Ionisation energy, electron affinity, mean nearest-neighbour distance and surface energy for films that contain carbon

Calculated ionisation energy, electron affinity, mean nearest-neighbour distance and surface energy of 9 films that contain carbon are given below. Method: PBE. Program: VASP 6.6.1.

\begin{tabular}{lrrrrrr}
\hline
crystal & crystal structure & film & ionisation energy (eV) & electron affinity (eV) & mean nearest-neighbour distance (Å) & surface energy (J/m²) \\
\hline
CaC2(001) & Cmcm & 9.5 Å & 2.180 & 2.0 & 1.74 & 0.9 \\
CaBe2CS(11-20) & P3m1 & 3.4 Å & 2.852 & 1.7 & 1.90 & 0.5 \\
Ca4TeCI2(010) & C2/m & 6.2 Å & 3.048 & 2.9 & 2.65 & 0.4 \\
HfC(110) & zinc blende & 7.1 Å & 3.326 & 3.0 & 2.11 & 2.0 \\
HfTiSi2C4(11-20) & P3m1 & 4.9 Å & 3.926 & 3.9 & 1.90 & 1.7 \\
NaLiC2(100) & Imm2 & 8.1 Å & 4.617 & 1.0 & 1.82 & 0.2 \\
Si4GeC(010) & Cm & 7.2 Å & 4.911 & 4.8 & 2.03 & 1.2 \\
MgCO3(110) & Pnma & 7.0 Å & 6.452 & 2.7 & 1.43 & 0.6 \\
Si2CN4(100) & Aea2 & 11.1 Å & 6.566 & 2.8 & 1.49 & 1.2 \\
\hline
\end{tabular}

Si4GeC(010) has the largest electron affinity in the table (4.8 eV), NaLiC2(100) the smallest (1.0 eV). Crystals with a higher surface energy mostly have a larger electron affinity as well. Compare CaC2(001) and Ca4TeCI2(010): surface energy 0.9 J/m² against 0.4 J/m², electron affinity 2.0 eV against 2.9 eV. Here the higher surface energy comes with an electron affinity that is smaller.